Computed formation energy and minimum direct gap of crystals of space group Cm

Calculations with PBEsol in VASP supplied the formation energy and minimum direct gap of the 10 crystals of space group Cm shown in the table. The column for mean atomic mass reflects only the formula of each crystal, not any calculated property. Calculations of this kind do not establish whether all of these crystals can be synthesized, and some of them exist only as theoretical structures.

| crystal | mean atomic mass (u) | formation energy (eV/atom) | minimum direct gap (eV) |
|---|---|---|---|
| ZnCd3Se4 | 90 | -0.57 | 0.590 |
| Sc2GaInN4 | 41 | -0.99 | 1.483 |
| GaIn2Sb3N6 | 62 | 0.23 | 0.829 |
| Mg5SnO6 | 28 | -2.37 | 2.133 |
| Al3SbAsP | 51 | -0.34 | 0.773 |
| In2SiSnO7 | 44 | -1.95 | 2.066 |
| Ta2NbSbO10 | 53 | -2.49 | 2.234 |
| La2TaSbO8 | 59 | -2.89 | 3.462 |
| Mg3Zn2Se2S3 | 46 | -1.08 | 2.241 |
| Sc2AlInO6 | 33 | -2.91 | 3.011 |

A higher formation energy tends to go with a smaller minimum direct gap, although not in every case. Take GaIn2Sb3N6 and ZnCd3Se4. The formation energy of GaIn2Sb3N6 is higher, 0.23 eV/atom against -0.57 eV/atom, but its minimum direct gap, 0.829 eV, is larger than that of ZnCd3Se4, 0.590 eV. GaIn2Sb3N6 shows the highest formation energy in the table (0.23 eV/atom), while Sc2AlInO6 shows the lowest formation energy (-2.91 eV/atom). A mean formation energy of -2.52 eV/atom applies to the 5 crystals that contain oxygen, while the rest average -0.55 eV/atom.